Here are 8 crystals of four elements with their band gaps, calculated with PBEsol0 using VASP. For the geometries, I used structures relaxed with PBEsol. The mean atomic mass in the table is not a calculated result. It follows directly from the formula.

| crystal | structure | mean atomic mass (u) | band gap (eV) |
|---|---|---|---|
| LaCuSeO | P4/nmm | 74.36 | 3.4 |
| LaIn2BiO6 | P-3m1 | 67.35 | 3.2 |
| ZrTiPb2O6 | Pmm2 | 64.95 | 4.0 |
| Zr2HfSn3N8 | C2/m | 59.22 | 1.8 |
| AlGaInP3 | P3m1 | 50.74 | 2.6 |
| Sc2TaNbO8 | P2 | 40.98 | 6.0 |
| ScAlInN3 | P3m1 | 38.13 | 3.6 |
| YScAl2N4 | Pmm2 | 30.48 | 2.5 |

As far as this table goes, knowing the band gap tells you little about the mean atomic mass.